Calculations with r2SCAN in the unnamed code gave the electronic permittivity and mean nearest-neighbour distance shown here. The table contains 10 crystals of space group Cmc2_1.

\begin{tabular}{lrr}
\hline
crystal & electronic relative permittivity & mean nearest-neighbour distance (Å) \\
\hline
Ga2BP3 & 9.73 & 2.107 \\
ZnCd2Te3 & 7.46 & 2.712 \\
Sc2GaN3 & 6.49 & 2.002 \\
LaTaO4 & 4.69 & 2.021 \\
ScTaO4 & 4.54 & 1.951 \\
Al3BN4 & 4.43 & 1.731 \\
YTaO4 & 4.42 & 1.996 \\
MgZrTiO5 & 4.16 & 1.946 \\
Ge2N2O & 3.83 & 1.784 \\
Li2PNO2 & 2.85 & 1.696 \\
\hline
\end{tabular}

The mean nearest-neighbour distance mostly rises with the electronic permittivity. Crystals with a higher electronic permittivity usually show a larger mean nearest-neighbour distance. Al3BN4 and MgZrTiO5 form an exception. The electronic permittivity of Al3BN4 is 4.43, against 4.16 for MgZrTiO5. The mean nearest-neighbour distance of Al3BN4 is 1.731 Å, which is smaller than the 1.946 Å of MgZrTiO5. Consider the series ScTaO4 4.54, YTaO4 4.42, LaTaO4 4.69. One element moves down its group, but the electronic permittivity shows no steady trend. The 6 crystals that contain oxygen have a mean electronic permittivity of 4.08. The other crystals have a mean of 7.03.